The formation energy, minimum optical phonon frequency and maximum zone-centre phonon frequency without LO shift given below were computed for 7 crystals of space group I4/mmm that contain sulfur at the SevenNet-l3i5 level, with SevenNet used for all runs.

| crystal | formation energy (eV/atom) | min. optical phonon at Γ (cm⁻¹) | max. phonon at Γ, no LO shift (cm⁻¹) |
|---|---|---|---|
| Zn2Cd3S5 | -0.47 | -123 | 272.07 |
| GeSn4S5 | -0.36 | -115 | 217.77 |
| Zn2Sn3S5 | -0.41 | -112 | 269.24 |
| CdSn4S5 | -0.43 | -95 | 229.35 |
| Nb2S5 | -0.50 | -93 | 480.63 |
| Ge2SnS3 | -0.26 | -87 | 224.59 |
| Mg3Zn2S5 | -1.05 | -72 | 283.79 |

The highest formation energy in the table is found for Ge2SnS3 (-0.26 eV/atom), and the lowest formation energy for Mg3Zn2S5 (-1.05 eV/atom). Where a crystal has a higher formation energy than another, its maximum zone-centre phonon frequency without LO shift is in most cases lower. An exception is found for Zn2Sn3S5 and CdSn4S5: Zn2Sn3S5 has the higher formation energy of the two (-0.41 eV/atom against -0.43 eV/atom), yet its maximum zone-centre phonon frequency without LO shift is higher (269.24 cm⁻¹ against 229.35 cm⁻¹). Of the crystals listed, 4 contain tin. Their mean formation energy is -0.36 eV/atom, against -0.67 eV/atom for the remainder.

A negative entry among the phonon frequencies should be read as an imaginary frequency, which means that the structure is unstable in this form.